We calculated the density of states near the Fermi level and work function of 10 films that contain tellurium with r2SCAN, using VASP, and collect the results here. The structures used here come from an earlier relaxation with PBE.

```
crystal         crystal structure                     film  DOS within 0.2 eV of the Fermi level (states/eV per atom)  work function (eV)
GaInTe2(11-20)               R-3m                    6.4 Å                                                        0.3                 4.5
TlCu2Te2(101)              I4/mmm                    3.9 Å                                                        0.3                 5.1
IrTe2(100)                      –  10 Å, Te at the surface                                                        0.5                 4.9
GaIn2Te3(100)                Immm                    6.5 Å                                                        0.5                 4.7
Li2GaPTe(110)              P4/mmm                    5.1 Å                                                        0.5                 5.2
Nb3Te4(0001)               P6_3/m                    7.3 Å                                                        0.6                 4.5
PtTeS(11-20)                 P3m1                    7.7 Å                                                        0.6                 5.2
Ir3Te4Se2(100)                  –  10 Å, Se at the surface                                                        0.7                 5.3
GaCuTe2(11-20)               R-3m                    6.1 Å                                                        0.7                 4.8
CoTe2(110)                   Pa-3                    6.7 Å                                                        0.7                 4.8
```

The work function and the density of states near the Fermi level do not show any clear connection across these crystals.